**Young's modulus, bulk modulus, Debye temperature and elastic constant C13 of crystals that contain palladium**

Below are calculated Young's modulus, bulk modulus, Debye temperature and elastic constant C13 for 12 crystals that contain palladium. Method: PET-OMAD-S, program: UPET.

| crystal | structure | Young's modulus (GPa) | bulk modulus (GPa) | elastic Debye temperature (K) | C13 (GPa) |
|---|---|---|---|---|---|
| NbPd3 | I4/mmm | 232 | 208.6 | 375.56 | 163.6 |
| Pd5Pt3 | R-3m | 145 | 231.8 | 248.98 | 180.3 |
| PdIrO2 | R-3m | 137 | 203.9 | 307.19 | 188.8 |
| CaPd2P2 | I4/mmm | 136 | 119.6 | 372.91 | 95.2 |
| Pd6SiGe2 | P-6 | 125 | 169.2 | 288.27 | 151.1 |
| BaPd5 | P6/mmm | 123 | 114.8 | 272.46 | 96.4 |
| ZrPd4Si | P-6 | 106 | 173.9 | 266.00 | 151.5 |
| AuPd4 | R-3m | 104 | 184.5 | 224.33 | 143.4 |
| ZrPd12Si3Ge2 | P-6 | 87 | 165.0 | 241.23 | 169.4 |
| SrPdGe3 | I4mm | 72 | 75.4 | 244.00 | 61.1 |
| NaScPd2 | P4/mmm | 57 | 48.6 | 233.05 | 36.5 |
| PdPtSbAs | P3m1 | 51 | 127.3 | 162.25 | 110.8 |

The Debye temperature runs from 162.25 K for PdPtSbAs up to 375.56 K for NbPd3. Crystals with a higher Debye temperature mostly have a higher Young's modulus as well, though not in every case.

Compare Pd6SiGe2 and Pd5Pt3: Pd6SiGe2 has a Debye temperature of 288.27 K and Pd5Pt3 one of 248.98 K, so Pd6SiGe2 has the higher Debye temperature. Its Young's modulus is lower, though: 125 GPa for Pd6SiGe2, 145 GPa for Pd5Pt3. A further exception: SrPdGe3 has a higher Debye temperature than AuPd4 (244.00 K and 224.33 K), and still its Young's modulus of 72 GPa is lower than the 104 GPa of AuPd4. Look at NbPd3 and CaPd2P2: Debye temperature of 375.56 K and 372.91 K, nearly equal, Young's modulus of 232 GPa and 136 GPa, clearly not.